Below: change in volume per atom and distance to the site's neighbours for 18 tin-doped crystals that contain arsenic, as calculated with PBE in GPAW.

```
crystal,crystal structure,defect,change in volume (%),mean distance to neighbours (Å)
Al5SbAs4,I-4,"Sn-doped, cell of 40 atoms",0.243,2.65
Al2In2AsP3,R3m,"Sn-doped, cell of 32 atoms",2.167,2.64
AlInSbAs,R3m,"Sn-doped, cell of 28 atoms",0.952,2.77
GaIn2As3,P3m1,"Sn-doped, cell of 24 atoms",1.129,2.68
In4As3P,P-42m,"Sn-doped, +1.6% biaxial strain in the (001) plane, cell of 32 atoms",1.513,2.79
Al4As3P,P-43m,"Sn-doped, cell of 32 atoms",1.840,2.67
In5Sb3As2,R3m,"Sn-doped, cell of 30 atoms",-0.070,2.80
Ga4InAs5,R3m,"Sn-doped, cell of 30 atoms",2.273,2.69
Al5Ga3As8,P3m1,"Sn-doped, cell of 48 atoms",1.388,2.69
Al2InAs3,P3m1,"Sn-doped, −1% biaxial strain in the (0001) plane, cell of 24 atoms",1.718,2.67
Ga3AlAs4,P3m1,"Sn-doped, cell of 32 atoms",2.295,2.67
Cu3AsSe4,I-42m,"Sn-doped, cell of 32 atoms",0.919,2.60
GaIn3As4,P-43m,"Sn-doped, cell of 32 atoms",2.092,2.71
AlGa2As3,Imm2,"Sn-doped, cell of 30 atoms",2.644,2.68
Ga2AsP,R3m,"Sn-doped, cell of 32 atoms",2.561,2.63
Al3SbAs2,I-4m2,"Sn-doped, cell of 30 atoms",0.170,2.64
Ga3SbAs2,P3m1,"Sn-doped, cell of 36 atoms",-0.053,2.61
In6Sb2As3P,P3m1,"Sn-doped, cell of 36 atoms",0.790,2.76
```

No clear relation between the distance to the site's neighbours and the change in volume per atom was seen in this table. Sn-doped AlGa2As3 came out with the largest change in volume per atom (2.644 %), while Sn-doped In5Sb3As2 had the smallest change in volume per atom (−0.070 %).